Density of states near the Fermi level and Fermi velocity computed for crystals of three elements

What follows is a table of density of states near the Fermi level and Fermi velocity for 17 crystals of three elements, computed with r2SCAN in Quantum ESPRESSO. The crystal structures themselves had been relaxed beforehand with a different method, PBE. The mean atomic mass column did not need any calculation, since it comes straight from the chemical formula.

```
crystal  structure  DOS within 0.2 eV of the Fermi level (states/eV per atom)  mean atomic mass (u)  mean Fermi velocity (×10⁵ m/s)
TiNbN2      P4/mmm                                                        0.4                 42.20                            8.08
AlCu2Pt       Cmmm                                                        0.4                 87.29                            7.16
PtIrW2        Pmm2                                                        0.5                188.75                            5.52
Fe2CoPd     P4/mmm                                                        0.4                 69.26                            5.30
TiTaRe2       P2/m                                                        0.5                150.31                            5.28
AlNiCu2       Cmmm                                                        0.5                 53.19                            5.16
TiPtSi2     P4/mmm                                                        0.6                 74.78                            4.77
NbAlRu2     P4/mmm                                                        0.3                 80.51                            4.73
ZrRu2W      P4/mmm                                                        0.9                119.30                            3.58
Fe2CoNi     P4/mmm                                                        0.9                 57.33                            3.45
TaZnN2       P-6m2                                                        0.5                 68.59                            3.41
ZrRu2Mo     P4/mmm                                                        1.1                 97.33                            3.26
ScTaS2       P-3m1                                                        0.3                 72.51                            3.23
NbCo2Ni     P4/mmm                                                        1.2                 67.37                            2.71
HfWN2        P-6m2                                                        0.3                 97.59                            2.62
HfMoN2       P-6m2                                                        0.2                 75.61                            2.35
TaMnN2       P-6m2                                                        0.2                 65.98                            2.21
```

- The Fermi velocity is highest for TiNbN2 (8.08 ×10⁵ m/s) and lowest for TaMnN2 (2.21 ×10⁵ m/s).
- The Fermi velocity does not follow the density of states near the Fermi level in any obvious way in this set.
- Averaged over the 3 crystals that contain titanium, the Fermi velocity is 6.04 ×10⁵ m/s. For the remaining crystals the mean is 3.91 ×10⁵ m/s.